# Band gap, mean nearest-neighbour distance and formation energy of crystals that contain selenium, calculated values

The table below gives the band gap, mean nearest-neighbour distance and formation energy of 6 crystals that contain selenium, as calculated with SCAN+rVV10 in VASP 6.6.1. Unlike the other columns, the mean atomic mass requires no calculation, being fixed by the formula.

| crystal | mean atomic mass (u) | band gap (eV) | mean nearest-neighbour distance (Å) | formation energy (eV/atom) |
|---|---|---|---|---|
| LiNbSe3 (R3c) | 67 | 0.8 | 2.4636 | −0.876 |
| AlGaSe2 (I4/mcm) | 64 | 0.3 | 2.5692 | −0.643 |
| CdSe (NiAs type) | 96 | 0.4 | 2.8434 | −0.550 |
| NiSe (rock salt) | 69 | 0.0 | 2.4613 | −0.167 |
| SnSe (CsCl type) | 99 | 0.0 | 3.1658 | −0.082 |
| FeSe (rock salt) | 67 | 0.0 | 2.6010 | −0.020 |

The band gap generally decreases as the formation energy increases. Where the formation energy is higher, the band gap is for the most part smaller. Compare CdSe and AlGaSe2: the formation energy is higher for CdSe (−0.550 eV/atom against −0.643 eV/atom), whereas the band gap of CdSe is larger (0.4 eV against 0.3 eV). This does not follow the tendency.